The density, Debye temperature and elastic constant C12 of the 14 crystals of two elements in the following table are calculated values, obtained with PET-OMat-S as implemented in UPET. The column of mean atomic masses is taken from the formulas and does not come from the calculations.

| crystal | density (g/cm³) | elastic Debye temperature (K) | mean atomic mass (u) | C12 (GPa) |
|---|---|---|---|---|
| Mg2Si (antifluorite) | 1.974 | 569.47 | 25.6 | 28.3 |
| ScH2 (fluorite) | 2.853 | 650.47 | 15.7 | 74.3 |
| Si5Sn2 (R3m) | 3.662 | 379.22 | 54.0 | 36.9 |
| SiO2 (P4_2/mnm) | 4.131 | 1120.88 | 20.0 | 174.9 |
| LaCu2 (P6/mmm) | 7.108 | 175.89 | 88.7 | 82.7 |
| TlSe (I4/mcm) | 7.742 | 106.52 | 141.7 | 13.3 |
| VCo2 (CdI2 type) | 8.165 | 291.21 | 56.3 | 146.9 |
| Ti3Au (Cu3Au type) | 8.384 | 245.20 | 85.1 | 117.4 |
| Mn5Mo3 (P4/mmm) | 8.948 | 364.28 | 70.3 | 145.1 |
| NiCu4 (R-3m) | 9.015 | 381.37 | 62.6 | 112.4 |
| InCo2 (P6_3/mmc) | 9.111 | 222.46 | 77.6 | 160.1 |
| Cu4Ag3 (I4/mmm) | 9.529 | 233.79 | 82.5 | 89.2 |
| Cd2Pt (antifluorite) | 10.321 | 125.61 | 140.0 | 75.3 |
| HfB (rock salt) | 11.179 | 387.10 | 94.7 | 34.9 |

In general, a higher mean atomic mass goes along with a lower Debye temperature in this set. HfB and VCo2 go against this: HfB has the higher mean atomic mass of the two (94.7 u against 56.3 u), yet its Debye temperature is higher (387.10 K against 291.21 K). For the 3 crystals that contain silicon, the mean Debye temperature comes to 689.86 K, and for the others to 289.45 K. Of all the crystals in the table, SiO2 shows the highest Debye temperature (1120.88 K) and TlSe the lowest (106.52 K).